The table lists the density, minimum optical phonon frequency and Debye temperature of 11 crystals that contain ruthenium, calculated with SevenNet-0 in SevenNet.

<table>
<tr><th>crystal</th><th>density (g/cm³)</th><th>min. optical phonon at Γ (cm⁻¹)</th><th>elastic Debye temperature (K)</th></tr>
<tr><td>Co2CuRu (Cm)</td><td>9.8</td><td>96.1</td><td>281.55</td></tr>
<tr><td>Al2PdRu (P4/mmm)</td><td>7.8</td><td>94.4</td><td>351.74</td></tr>
<tr><td>TiNbRuMo (F-43m)</td><td>8.8</td><td>84.3</td><td>245.34</td></tr>
<tr><td>TaCo3Ru3Mo (P-4m2)</td><td>11.7</td><td>64.9</td><td>238.65</td></tr>
<tr><td>Ca2LuRuO6 (C2/m)</td><td>5.8</td><td>63.1</td><td>446.34</td></tr>
<tr><td>TaRuO4 (Pmn2_1)</td><td>8.3</td><td>56.5</td><td>394.73</td></tr>
<tr><td>AgRh2Ru (P3m1)</td><td>11.4</td><td>50.7</td><td>266.20</td></tr>
<tr><td>NiPtIrRu (Pmmm)</td><td>16.4</td><td>39.2</td><td>292.52</td></tr>
<tr><td>Nb2IrRuO8 (Cmmm)</td><td>7.2</td><td>-65.1</td><td>423.22</td></tr>
<tr><td>Sr2RuPbO6 (P4/mmm)</td><td>6.6</td><td>-195.3</td><td>368.52</td></tr>
<tr><td>Ca2TiRuO6 (Fm-3m)</td><td>4.5</td><td>-208.9</td><td>564.66</td></tr>
</table>

As a rule, a higher density goes with a lower Debye temperature, though not in every case. NiPtIrRu goes against this: its density is higher than that of TiNbRuMo (16.4 g/cm³ against 8.8 g/cm³), yet its Debye temperature is higher (292.52 K against 245.34 K). The highest Debye temperature in the table belongs to Ca2TiRuO6 (564.66 K), the lowest to TaCo3Ru3Mo (238.65 K). Averaged over the 5 crystals that contain oxygen, the Debye temperature is 439.49 K. For the remaining crystals it is 279.33 K.

Phonon frequencies below zero are listed as negative numbers but are in fact imaginary. Their presence means that this form of the structure is not stable.